## Results for crystals of three elements: formation energy and mean nearest-neighbour distance

Each row gives formation energy and mean nearest-neighbour distance for one of 9 crystals of three elements. The values come from HSE06 calculations in VASP.

| crystal | formation energy (eV/atom) | mean nearest-neighbour distance (Å) |
|---|---|---|
| TiSiO4 (I-4) | -3.0868 | 1.646 |
| CaSi2O5 (C2/c) | -3.0143 | 1.730 |
| BaGeF6 (R-3m) | -3.2462 | 1.930 |
| ZrSiS4 (I4_1/amd) | -1.1260 | 2.200 |
| Ga4SbAs3 (P6_3mc) | -0.3882 | 2.484 |
| Ba3PbO4 (Amm2) | -2.2544 | 2.505 |
| Sr2HfSe4 (I4/mmm) | -1.8071 | 2.708 |
| In2BiAs (P-4m2) | -0.1719 | 2.742 |
| HgPb4Te5 (C2/m) | -0.3680 | 3.140 |

The formation energy and the mean nearest-neighbour distance tend to increase together in this table. ZrSiS4 and Ba3PbO4 go against this tendency. ZrSiS4 has the higher formation energy of the two (-1.1260 eV/atom against -2.2544 eV/atom). Yet its mean nearest-neighbour distance is smaller: 2.200 Å against 2.505 Å. Ga4SbAs3 and Sr2HfSe4 also break the trend. The formation energy is higher for Ga4SbAs3: -0.3882 eV/atom against -1.8071 eV/atom. The mean nearest-neighbour distance of Ga4SbAs3 is nevertheless smaller than that of Sr2HfSe4, at 2.484 Å against 2.708 Å.